Here you find 10 films that contain nitrogen, each with its surface energy, ionisation energy and band gap. These numbers come from r2SCAN calculations run in GPAW 26.7.0.

```
crystal          crystal structure    film  surface energy (J/m²)  ionisation energy (eV)  band gap (eV)
ZnGeN2(11-20)                  R3m   8.0 Å                   1.38                    5.55           0.59
MgSiN2(11-20)                 R-3m   8.5 Å                   2.15                    4.81           2.97
Al2InPN2(11-20)               P3m1   6.9 Å                   0.87                    5.14           0.82
InAlN2(100)                 Pna2_1   8.6 Å                   1.82                    5.42           1.34
Au4IN(100)                   I-4m2   3.6 Å                   0.49                    4.47           0.17
InN(10-10)                wurtzite  12.2 Å                   1.44                    5.20           0.34
YN(110)                  rock salt   6.9 Å                   2.22                    2.91           1.23
BN(10-10)                 wurtzite   6.6 Å                  −0.44                    5.90           4.82
LuScAlN3(010)                 Imm2   6.8 Å                   1.16                    3.72           1.11
GeSnN2(010)                   Ima2   3.8 Å                   1.19                    5.15           1.21
```

BN(10-10) has the highest ionisation energy of all entries (5.90 eV), while YN(110) has the lowest (2.91 eV). Knowing the ionisation energy of a crystal here does not tell you much about its surface energy.